Crystals that contain carbon: volume per atom and net spin moment per atom

For 10 crystals that contain carbon, the volume per atom and net spin moment per atom were calculated with PBE+U in VASP 6.6.1 and are given in the table.

```
crystal               volume per atom (Å³)  net moment per atom (μB)
Gd2VC4 (Ibam)                         14.1                     1.844
LaGd2Ni13C2 (P6/mmm)                  13.1                     0.661
GdTiB3C (Pbam)                        10.3                     0.000
Eu2CrC4 (Ibam)                        16.1                     1.531
NiHgC2O6 (R-3)                        11.0                     0.200
Gd2FeRh5C2 (P4/mbm)                   14.3                     1.036
GdCo12C6 (R-3m)                        9.5                     0.243
SrEu2C18 (P4/mmm)                     12.9                     0.665
CaNiC2O6 (R-3)                        10.9                     0.200
EuB2C (Pbam)                          12.1                     1.752
```

Crystals with a larger net spin moment per atom tend to have a larger volume per atom as well. An exception is Gd2VC4: its net spin moment per atom is larger than that of Eu2CrC4 (1.844 μB against 1.531 μB), yet its volume per atom is smaller (14.1 Å³ against 16.1 Å³). In addition, EuB2C deviates from the tendency when compared with LaGd2Ni13C2. Its net spin moment per atom is larger (1.752 μB compared with 0.661 μB), whereas its volume per atom is smaller than that of LaGd2Ni13C2 (12.1 Å³ compared with 13.1 Å³). A mean volume per atom of 13.7 Å³ is found for the 3 crystals that contain europium, compared with 11.9 Å³ for the rest. The largest volume per atom in the table is found for Eu2CrC4 (16.1 Å³), the smallest for GdCo12C6 (9.5 Å³).